Table of density and lattice parameter a for crystals of space group Aea2

Listed here are 12 crystals of space group Aea2 together with their density and lattice parameter a, which were obtained from PBEsol calculations in VASP. The mean atomic mass is not a calculated result but follows directly from the chemical formula.

| crystal | density (g/cm³) | mean atomic mass (u) | a (Å) |
|---|---|---|---|
| Si2CN4 | 2.20 | 17.74 | 5.502 |
| Ge2CN4 | 3.41 | 30.47 | 5.682 |
| Sn2CN4 | 3.81 | 43.64 | 6.245 |
| WSb2O6 | 7.15 | 58.15 | 5.313 |
| WSb2S6 | 4.97 | 68.86 | 6.841 |
| WBi2O6 | 9.36 | 77.53 | 5.468 |
| LaYTe2O2 | 6.63 | 85.84 | 6.154 |
| WSb2Se6 | 6.31 | 100.13 | 7.257 |
| In2Ag2Au | 10.37 | 128.47 | 7.453 |
| Ag2AuSn2 | 10.13 | 130.03 | 7.289 |
| Ag2AuSb2 | 9.89 | 131.25 | 7.127 |
| AuSn2Sb2 | 8.87 | 135.58 | 6.565 |

Among these crystals, In2Ag2Au has the highest density, 10.37 g/cm³, and Si2CN4 the lowest density, 2.20 g/cm³. Crystals with a higher density tend to have a higher mean atomic mass as well. An exception is In2Ag2Au: its density (10.37 g/cm³) is higher than that of AuSn2Sb2 (8.87 g/cm³), yet its mean atomic mass, 128.47 u, is lower than that of AuSn2Sb2 (135.58 u). Although its atoms are heavier, AuSn2Sb2 is the less dense of the two, because they take up more room, with a volume per atom of 25.378 Å³ against 20.578 Å³ for In2Ag2Au. Density is the mean atomic mass divided by the volume per atom, and here the difference in volume outweighs the difference in mass. Averaged over the 3 entries that contain carbon, the density is 3.14 g/cm³, whereas the remaining crystals average 8.19 g/cm³.